The table lists the effective hole mass, formation energy and band gap of 11 crystals of space group C2/m, which we calculate with LDA in VASP.

| crystal | hole mass (mₑ) | formation energy (eV/atom) | band gap (eV) |
|---|---|---|---|
| YScInN3 | 0.39 | -1.4309 | 0.89 |
| Sc2InN3 | 0.52 | -1.5213 | 0.74 |
| Li3Hg2SbO6 | 1.19 | -1.5613 | 0.66 |
| La2AlGaS6 | 0.49 | -1.5624 | 0.61 |
| Y6AlGaN8 | 0.46 | -1.7116 | 0.38 |
| Y6ScInN8 | 0.53 | -1.8435 | 0.40 |
| SiGeSn2O8 | 1.32 | -2.2538 | 1.69 |
| MgP2O6 | 1.93 | -2.5623 | 5.10 |
| AlGaO3 | 4.03 | -2.8604 | 3.36 |
| La2AlBiO6 | 1.98 | -3.0737 | 2.31 |
| La2LuAlO6 | 1.33 | -3.7762 | 3.73 |

Sorting by effective hole mass, we find that the formation energy mostly falls as the effective hole mass rises. A comparison of Sc2InN3 and Y6AlGaN8 runs against this tendency. Sc2InN3 has the larger effective hole mass of the two (0.52 mₑ against 0.46 mₑ), while its formation energy (-1.5213 eV/atom) is higher than that of Y6AlGaN8 (-1.7116 eV/atom). Among the crystals, AlGaO3 reaches the largest effective hole mass with 4.03 mₑ, while YScInN3 shows the smallest effective hole mass with 0.39 mₑ.